Data memo: elastic constant C33, elastic constant C12 and volume per atom of crystals that contain barium

Calculations with PET-OMat-S in UPET gave the elastic constant C33, elastic constant C12 and volume per atom shown below for 16 crystals that contain barium.

```
crystal	structure	C33 (GPa)	C12 (GPa)	volume per atom (Å³)
Ba2TiTaO6	P4/mmm	257.4	96.0	13.7
Ba2ScTaO6	P4/mmm	223.8	85.2	14.4
Ba2HfTiO6	P4mm	199.6	82.6	14.1
Ba2TaInO6	P4/mmm	194.4	88.0	14.9
BaHfTi2O6	R3	190.1	111.6	12.8
Ba2ZrTiO6	P4mm	182.0	81.3	14.2
BaV2C2	P4mm	85.8	78.3	18.4
BaLa3Sb3S	P-6m2	85.5	55.8	40.0
BaZn2Ga2	P4/nmm	69.3	17.0	22.9
BaZrPCl	R3m	66.3	27.3	25.8
Ba2NaLiAs2	P-62m	64.5	24.2	29.6
Ba2CuSe3	P-6	62.2	49.1	40.5
BaZrPI	R3m	61.6	21.3	29.6
Ba2CuS3	P-6	60.2	45.8	35.6
Cs2BaTiS4	P-3m1	59.4	29.6	30.1
BaSrIn4Bi4	P-3m1	44.2	22.1	38.6
```

Sorting by elastic constant C33 shows a tendency: a higher elastic constant C33 is usually paired with a smaller volume per atom. BaLa3Sb3S departs from the tendency relative to BaZrPI: a higher elastic constant C33 (85.5 GPa against 61.6 GPa) with a larger volume per atom (40.0 Å³ against 29.6 Å³). With an elastic constant C33 of 85.8 GPa for BaV2C2 and 85.5 GPa for BaLa3Sb3S, the two are almost equal in elastic constant C33. Their volume per atom, at 18.4 Å³ and 40.0 Å³, is not. Averaged over the 6 crystals that contain oxygen, the elastic constant C33 is 207.9 GPa. Over the remaining crystals it is 65.9 GPa. Ba2TiTaO6 has the highest elastic constant C33 in the table, 257.4 GPa, and BaSrIn4Bi4 the lowest, 44.2 GPa. Calculations of this kind say nothing about whether each crystal can be made, and some of these crystals exist only on paper.